# Point defects in crystals that contain zirconium: calculated maximum atomic spin moment, gap between filled and empty levels, maximum shift of a host atom and defect formation energy

For 12 point defects in crystals that contain zirconium we calculated the maximum atomic spin moment, gap between filled and empty levels, maximum shift of a host atom and defect formation energy with PBEsol, using VASP 6.6.1. The results are collected in the table below.

```
crystal     crystal structure                                                               defect  max. spin moment of an atom (μB)  gap between filled and empty levels (eV)  max. shift of a host atom (Å)  defect formation energy (eV)
ZrHf3O8                 P-42m                           Hf vacancy (site 2 of 2), cell of 23 atoms                             0.550                                     0.145                            0.3                          16.7
ZrHfO4                  P-4m2  Zr vacancy, +1% biaxial strain in the (001) plane, cell of 23 atoms                             0.553                                     0.110                            0.2                          16.5
ZrO2                     Ccce  Zr vacancy, +2% biaxial strain in the (110) plane, cell of 23 atoms                             0.507                                     0.083                            0.3                          16.4
ZrTi3O8                    Pm                           Ti vacancy (site 1 of 3), cell of 23 atoms                             0.810                                     0.493                            1.5                          13.9
ZrHfGe2O8                P422                                         Ge vacancy, cell of 23 atoms                             0.556                                     0.000                            0.2                          11.3
Ba3Zr2O7               I4/mmm                           Ba vacancy (9-fold site), cell of 23 atoms                             0.265                                     0.000                            0.1                           8.6
Li2ZrF6                 P-31m                                    Cu interstitial, cell of 28 atoms                             0.188                                     0.161                            0.5                           4.9
Zr3Si3N8                   R3                           N vacancy (next to 3 Si), cell of 27 atoms                             0.071                                     0.000                            0.2                           4.6
Zr2HfTiO8                 I-4                                    Cu interstitial, cell of 25 atoms                             0.409                                     0.016                            0.2                           4.3
Sc4ZrHfO10               Amm2                                    Hf interstitial, cell of 33 atoms                             0.265                                     0.000                            0.8                           2.6
Zr3HfO8                  Pmm2                                    Li interstitial, cell of 25 atoms                             0.182                                     0.000                            0.2                           1.7
ZrTiO4                 I4_1/a                                     H interstitial, cell of 25 atoms                             0.355                                     0.000                            0.3                           1.6
```

The largest maximum atomic spin moment in the table belongs to the Ti vacancy in ZrTi3O8, and the smallest maximum atomic spin moment belongs to the N vacancy in Zr3Si3N8. Sorting by defect formation energy and by maximum atomic spin moment gives broadly similar orders, since crystals with a higher defect formation energy tend to have a larger maximum atomic spin moment. The N vacancy in Zr3Si3N8 and the H interstitial in ZrTiO4 go against this tendency. The defect formation energy of the N vacancy in Zr3Si3N8 (4.6 eV) is higher than that of the H interstitial in ZrTiO4 (1.6 eV), yet its maximum atomic spin moment (0.071 μB) is smaller than the maximum atomic spin moment of the H interstitial in ZrTiO4 (0.355 μB).